### Young's modulus and bulk modulus in crystals of three elements

The values in the following table are the Young's modulus and bulk modulus of 12 crystals of three elements. I obtained them from SevenNet-l3i5 calculations carried out in SevenNet 0.13.0.

| crystal | Young's modulus (GPa) | bulk modulus (GPa) |
|---|---|---|
| Al3SbAs2 (Cm) | 69.1 | 60 |
| V6NiSn (Pm-3) | 96.9 | 154 |
| AuPd2Sn (Ama2) | 46.9 | 124 |
| La4B2O5 (C2/m) | 128.1 | 108 |
| CsRbGa6 (Cm) | 25.6 | 28 |
| AgReO4 (I4_1/a) | 11.3 | 25 |
| Cu2AgPt (R3m) | 129.9 | 177 |
| ScInO3 (R-3) | 172.6 | 160 |
| Pt2SeS (P4/mmm) | 85.4 | 138 |
| Mo2SiC (P-6m2) | 216.7 | 194 |
| CoNi3Ge8 (P4/mmm) | 42.0 | 101 |
| Co2NiRu3 (P4/mmm) | 159.7 | 225 |

On the whole, the Young's modulus is higher where the bulk modulus is higher. Compare Pt2SeS and La4B2O5. Although the bulk modulus of Pt2SeS (138 GPa) is higher than that of La4B2O5 (108 GPa), the Young's modulus of Pt2SeS (85.4 GPa) is lower than that of La4B2O5 (128.1 GPa).